Table of band gap and electronic permittivity for crystals that contain oxygen

The following table gathers 18 crystals that contain oxygen, together with their band gap and electronic permittivity as calculated at the LDA level in Quantum ESPRESSO.

| crystal | structure | band gap (eV) | electronic relative permittivity |
|---|---|---|---|
| TiO2 | P4_2/mnm | 1.9 | 7.8 |
| SnPbO3 | P4mm | 1.4 | 5.9 |
| AlAgO2 | R-3m | 1.0 | 5.7 |
| Ta2O5 | Cmmm | 2.1 | 5.4 |
| HfTiO4 | I-4m2 | 2.3 | 5.4 |
| ZrO2 | P2_1/c | 3.6 | 5.3 |
| Ba2TiSnO6 | Fm-3m | 3.2 | 5.3 |
| LiTaO3 | R3c | 3.8 | 5.2 |
| ZrSnO4 | Cmmm | 2.2 | 4.7 |
| LaClO | P4/nmm | 3.8 | 4.5 |
| GeO2 | P4_2/mnm | 1.9 | 4.3 |
| Ga2O3 | R-3c | 3.0 | 4.3 |
| HfO2 | I4_1/amd | 4.5 | 4.1 |
| SiO2 | P4_2/mnm | 5.8 | 3.4 |
| TiO2 | Fd-3m | 3.4 | 3.2 |
| LiHO | P4/nmm | 4.2 | 2.5 |
| GeO2 | Fd-3m | 3.0 | 2.4 |
| SiO2 | P4_32_12 | 5.6 | 2.3 |

If you plot the band gap against the electronic permittivity, most points follow a falling trend, so a higher electronic permittivity usually means a smaller band gap. You can see an exception in ZrO2 and GeO2 (P4_2/mnm): ZrO2 has the higher electronic permittivity of the two, 5.3 compared with 4.3, and still its band gap (3.6 eV) is larger than that of GeO2 (P4_2/mnm) (1.9 eV). Of all the crystals here, TiO2 (P4_2/mnm) has the highest electronic permittivity (7.8), while SiO2 (P4_32_12) has the lowest (2.3).